## Calculated electron affinity and minimum direct gap of films that contain germanium

The table below holds 11 films that contain germanium. Its columns give the electron affinity and minimum direct gap. The values come from calculations with HSE06 in VASP. The atomic positions and cells had already been relaxed with PBEsol.

| crystal | crystal structure | film | electron affinity (eV) | minimum direct gap (eV) |
|---|---|---|---|---|
| Mg4SiGe(11-20) | R-3m | 11.2 Å | 3.6 | 0.6 |
| Ge4SnTe4Se(11-20) | R3m | 8.4 Å | 3.9 | 1.1 |
| Cu2GeS3(010) | Cc | 16.7 Å | 4.4 | 1.4 |
| GeSnTeS(11-20) | R3m | 8.2 Å | 3.8 | 1.2 |
| SiGe3(11-20) | P3m1 | 11.8 Å, H-capped | 3.2 | 1.8 |
| GeSnO4(010) | P2_1/c | 9.3 Å | 6.0 | 3.4 |
| Si4GeSn(010) | Cm | 4.0 Å, H-capped | 2.7 | 2.8 |
| GeSnTe2(11-20) | C2/m | 8.6 Å | 3.9 | 0.8 |
| Ge3SnTe4(010) | Cm | 6.3 Å | 4.2 | 0.9 |
| Ge2Sb2Te5(010) | Cm | 6.0 Å | 3.8 | 0.7 |
| Si3Ge2(100) | C2/m | 9.8 Å, H-capped | 3.3 | 1.6 |

Of all crystals in the table, GeSnO4(010) has the largest minimum direct gap, at 3.4 eV. The smallest minimum direct gap belongs to Mg4SiGe(11-20), at 0.6 eV. There is no clear tendency linking the minimum direct gap to the electron affinity here.